The calculations used PBE in VASP and cover 14 films with (001) faces that contain titanium. For each, the table gives the work function and density of states near the Fermi level. The calculations used structures that had previously been relaxed with PBEsol.

| crystal | crystal structure | film | work function (eV) | DOS within 0.2 eV of the Fermi level (states/eV per atom) |
|---|---|---|---|---|
| Ti2Si3Ge(001) | P2/c | 8.6 Å | 3.848 | 0.70 |
| Ti2SiGe3(001) | P2/c | 8.7 Å | 3.914 | 0.75 |
| TiSiGe(001) | C2/c | 4.3 Å | 3.915 | 0.79 |
| TiGe2(001) | Fddd | 10.9 Å | 4.037 | 0.72 |
| TiSi(001) | Pnma | 12.4 Å | 4.064 | 0.78 |
| Ti(001) | fcc | 16.2 Å | 4.082 | 1.93 |
| TiTa2Si6(001) | C222 | 19.7 Å | 4.106 | 0.49 |
| TiRu2WGe2(001) | – | 12 Å, W at the surface | 4.143 | 0.81 |
| TiCu(001) | P4/nmm | 17.5 Å | 4.184 | 0.95 |
| Ti3Sn(001) | Cmcm | 9.4 Å | 4.268 | 1.37 |
| Ti2Pd3(001) | Cmcm | 9.1 Å | 4.336 | 0.91 |
| TiSi2(001) | Cmcm | 7.1 Å | 4.430 | 0.46 |
| TiMoSi4(001) | P2/c | 11.8 Å | 4.745 | 0.47 |
| TiPdSi2(001) | P2_1/m | 13.7 Å | 4.884 | 0.56 |

The work function does not follow the density of states near the Fermi level in any clear way here. Across the table, the work function spans from 3.848 eV for Ti2Si3Ge(001) up to 4.884 eV for TiPdSi2(001). The 5 crystals that contain germanium have a mean work function of 3.971 eV, compared with 4.344 eV for the others.